For 9 lithium vacancies, the maximum shift of a host atom and defect formation energy were calculated with SevenNet-0+D3(BJ), using SevenNet, and are given in the following table.

| crystal | crystal structure | defect | max. shift of a host atom (Å) | defect formation energy (eV) |
|---|---|---|---|---|
| Li3Bi | P6_3/mmc | Li vacancy (11-fold site), cell of 23 atoms | 0.45 | 1.07 |
| LiC | Immm | Li vacancy, cell of 31 atoms | 0.23 | 2.78 |
| Li8CeO6 | R-3 | Li vacancy (3-fold site), cell of 29 atoms | 0.17 | 3.58 |
| Li2ZrF6 | P-31m | Li vacancy, cell of 26 atoms | 0.16 | 6.42 |
| Li2TaSbO6 | R3 | Li vacancy (site 1 of 2), cell of 39 atoms | 0.13 | 4.28 |
| LiNO3 | R-3c | Li vacancy, cell of 39 atoms | 0.11 | 4.34 |
| LiTaO3 | R3c | Li vacancy, cell of 39 atoms | 0.10 | 4.65 |
| LiF | I4/mmm | Li vacancy, +0.5% biaxial strain in the (001) plane, cell of 31 atoms | 0.10 | 0.07 |
| Li3N | P6/mmm | Li vacancy (2-fold site), cell of 31 atoms | 0.10 | 1.81 |

For the crystals in the table, the defect formation energy does not follow the maximum shift of a host atom in any evident way. Of the crystals listed, 4 contain oxygen. Their mean defect formation energy is 4.21 eV, while that of the others is 2.43 eV. The defects are neutral, and their energies refer to atoms exchanged with the pure elements.